What follows is a table of band gaps for 9 crystals of space group Fm-3m, computed with VASP at the G0W0@PBE level. Structural relaxation was done in a separate, earlier step with PBEsol, and the values here were computed on the resulting structures. The mean atomic mass in the table is not a result of the calculations but follows directly from the chemical formula.

| crystal | band gap (eV) | mean atomic mass (u) |
|---|---|---|
| NaSbF6 | 10.0 | 32.34 |
| Rb2PtH6 | 6.5 | 41.34 |
| Ba2ZrSnO6 | 5.9 | 58.06 |
| Na2PtH6 | 5.7 | 27.46 |
| Ca2TiSnO6 | 5.2 | 34.27 |
| Ba2YTaO6 | 4.9 | 64.05 |
| Cs2GeCl6 | 4.8 | 61.24 |
| Cs2InAgF6 | 4.7 | 60.25 |
| Cs2PdCl6 | 3.8 | 64.99 |

Of all entries, NaSbF6 has the largest band gap, at 10.0 eV, while Cs2PdCl6 has the smallest band gap, at 3.8 eV. A larger band gap mostly goes together with a lower mean atomic mass in this set, with some exceptions. Set against Na2PtH6, Rb2PtH6 breaks the pattern: with 6.5 eV its band gap is larger than the 5.7 eV of Na2PtH6, but with 41.34 u its mean atomic mass is higher than the 27.46 u of Na2PtH6.